This table gives calculated values of the maximum shift of a host atom and density of states near the Fermi level for 15 point defects in crystals that contain germanium. All values come from GFN1-xTB calculations run in tblite 0.8.0.

| crystal | crystal structure | defect | max. shift of a host atom (Å) | DOS within 0.4 eV of the Fermi level (states/eV per atom) |
|---|---|---|---|---|
| Ge9Sn | R3m | Ge vacancy (site 6 of 9), cell of 29 atoms | 0.116 | 0.30 |
| Si4Ge5Sn | R3m | Si vacancy (site 2 of 4), cell of 29 atoms | 0.157 | 0.35 |
| Si3Ge4Sn | P3m1 | Ge vacancy (site 4 of 4), cell of 31 atoms | 0.247 | 0.23 |
| Si3Ge3SnC | P3m1 | Ge-on-Sn antisite, cell of 32 atoms | 0.251 | 0.25 |
| Ge | Pm-3m | O interstitial, cell of 33 atoms | 0.315 | 0.51 |
| SiGe4C | P3m1 | Si-on-C antisite, cell of 24 atoms | 0.399 | 0.26 |
| Si4GeSnC4 | P3m1 | Si vacancy (site 3 of 4), cell of 29 atoms | 0.466 | 0.26 |
| Si3GeSnC3 | P3m1 | Ge vacancy, cell of 31 atoms | 0.496 | 0.13 |
| Si4Ge2SnC3 | P3m1 | Ge vacancy (3-fold site), cell of 29 atoms | 0.515 | 0.17 |
| Si3Ge2SnC2 | P3m1 | Ge vacancy (site 2 of 2), cell of 31 atoms | 0.566 | 0.20 |
| Ge7C | P-43m | C interstitial, cell of 33 atoms | 0.656 | 0.23 |
| Si4Ge3SnC2 | Cm | Ge interstitial, cell of 31 atoms | 0.943 | 0.10 |
| Si3Ge5C4 | Pm | C vacancy (site 4 of 4), cell of 23 atoms | 1.218 | 0.19 |
| Ge3C | P3m1 | Ge interstitial, cell of 33 atoms | 1.480 | 0.17 |
| SiGe6Sn | P3m1 | Ge interstitial, cell of 33 atoms | 2.031 | 0.18 |

The density of states near the Fermi level ranges from 0.10 states/eV per atom for the Ge interstitial in Si4Ge3SnC2 to 0.51 states/eV per atom for the O interstitial in Ge. As a tendency, a crystal with a larger maximum shift of a host atom has a lower density of states near the Fermi level. One exception is the C vacancy in Si3Ge5C4, whose maximum shift of a host atom of 1.218 Å is larger than the 0.496 Å of the Ge vacancy in Si3GeSnC3, whilst its density of states near the Fermi level, 0.19 states/eV per atom, is higher than 0.13 states/eV per atom.